### Calculated elastic constant C11, density and volume per atom for crystals that contain platinum

For each of 13 crystals that contain platinum, the table gives the elastic constant C11, density and volume per atom as calculated with SevenNet-l3i5 in SevenNet.

| crystal | C11 (GPa) | density (g/cm³) | volume per atom (Å³) |
|---|---|---|---|
| MnPt3 (Cu3Au type) | 293.21 | 17.459 | 15.2 |
| Ta2CuPt (P4/mmm) | 205.48 | 15.954 | 16.1 |
| Co3Ni3Pt2 (P4mm) | 319.57 | 12.761 | 12.1 |
| PdPtSi (P6_3/mmc) | 176.34 | 12.480 | 14.6 |
| NiPtSi (P6_3/mmc) | 367.46 | 12.181 | 12.8 |
| ScPt (CsCl type) | 143.01 | 11.031 | 18.1 |
| ZnCd2Pt (P4/mmm) | 95.49 | 11.020 | 18.3 |
| LaPt2Si2 (I4/mmm) | 181.60 | 10.473 | 18.6 |
| MnFeNi9Pt (P4mm) | 262.14 | 10.159 | 11.4 |
| Al5NiPt4 (P3m1) | 132.71 | 9.575 | 16.9 |
| ScPtSb (half-Heusler) | 144.96 | 9.194 | 21.8 |
| Ni3PdPt2Si6 (P4mm) | 194.78 | 8.884 | 13.1 |
| Al4Co2NiPt (P4/mmm) | 219.27 | 7.966 | 12.5 |

Values of elastic constant C11 range from 95.49 GPa for ZnCd2Pt to 367.46 GPa for NiPtSi. On the whole, the elastic constant C11 falls as the volume per atom rises. NiPtSi and MnFeNi9Pt run against this: NiPtSi has the larger volume per atom (12.8 Å³ against 11.4 Å³), yet its elastic constant C11 is higher, 367.46 GPa against 262.14 GPa. The 6 crystals that contain nickel have a mean elastic constant C11 of 249.32 GPa, against 177.16 GPa for the others.